We take 9 films with (0001) faces and compare their density of states near the Fermi level, net spin moment per atom and work function, calculated with r2SCAN using the unnamed plane-wave code. The atoms sit where a prior PBE relaxation put them.

| crystal | crystal structure | film | DOS within 0.2 eV of the Fermi level (states/eV per atom) | net moment per atom (μB) | work function (eV) |
|---|---|---|---|---|---|
| Co(0001) | – | 14 Å, Co at the surface | 0.7 | 1.8 | 4.968 |
| Co5Ni2(0001) | – | 14 Å, Ni at the surface | 0.9 | 1.5 | 4.676 |
| Fe3CoPd(0001) | – | 8 Å, Pd at the surface | 0.7 | 2.2 | 4.399 |
| Fe3CoNi(0001) | – | 8 Å, Ni at the surface | 0.7 | 2.3 | 4.432 |
| Fe3Co2(0001) | – | 8 Å, Co at the surface | 0.6 | 2.5 | 4.433 |
| Fe2Ni9Pt(0001) | P-3m1 | 12.4 Å | 0.7 | 1.1 | 5.146 |
| MnFe3Co(0001) | – | 8 Å, Mn at the surface | 0.6 | 2.9 | 3.543 |
| Fe2Co5(0001) | – | 14 Å, Fe at the surface | 1.0 | 2.1 | 4.863 |
| Co5Ag2(0001) | – | 14 Å, Ag at the surface | 0.7 | 1.3 | 4.822 |

Crystals with a larger work function tend to have a smaller net spin moment per atom, though not in every case. The trend fails for Co(0001) and Co5Ag2(0001). Co(0001) leads in work function, 4.968 eV to 4.822 eV, and yet its net spin moment per atom of 1.8 μB is larger than the 1.3 μB of Co5Ag2(0001). With work function values of 4.863 eV and 4.822 eV, Fe2Co5(0001) and Co5Ag2(0001) are close. Their net spin moments per atom, 2.1 μB and 1.3 μB, are far apart.